**The mean nearest-neighbour distance, density of states near the Fermi level, formation energy and density of crystals of space group P6_3/mmc**

For 15 crystals of space group P6_3/mmc we list here the mean nearest-neighbour distance, density of states near the Fermi level, formation energy and density, which were obtained from calculations with PBE, carried out in GPAW 26.7.0.

```
crystal	mean nearest-neighbour distance (Å)	DOS within 0.2 eV of the Fermi level (states/eV per atom)	formation energy (eV/atom)	density (g/cm³)
BaZrTe3	3.1025	0.39	-1.1789	5.8
TaInS2	2.5846	0.38	-0.8838	7.0
Nb2BP	2.3591	0.29	-0.8822	6.7
Ti2GeC	2.2824	0.41	-0.8464	5.6
Zr2InC	2.5213	0.28	-0.7797	7.0
CaGa2	2.7989	0.14	-0.5090	4.6
AlP	2.3608	0.14	-0.3573	2.4
Sc2Al	2.9097	1.24	-0.3563	3.0
MnNiGe	2.4471	0.69	-0.2177	8.2
TlSe	2.9456	0.53	-0.2169	6.9
Li2MgGa	2.7070	0.46	-0.1537	2.3
Fe3Ge	2.5226	0.64	-0.0906	8.2
InNiAu	2.7097	0.56	0.0175	11.9
NiSb	2.5164	0.75	0.0452	7.0
Al3Ag	2.6633	0.45	0.1679	4.2
```

Among these crystals the mean nearest-neighbour distance is largest for BaZrTe3, at 3.1025 Å, and smallest for Ti2GeC, at 2.2824 Å. As far as this set of crystals is concerned, the density of states near the Fermi level gives no clear indication of the mean nearest-neighbour distance.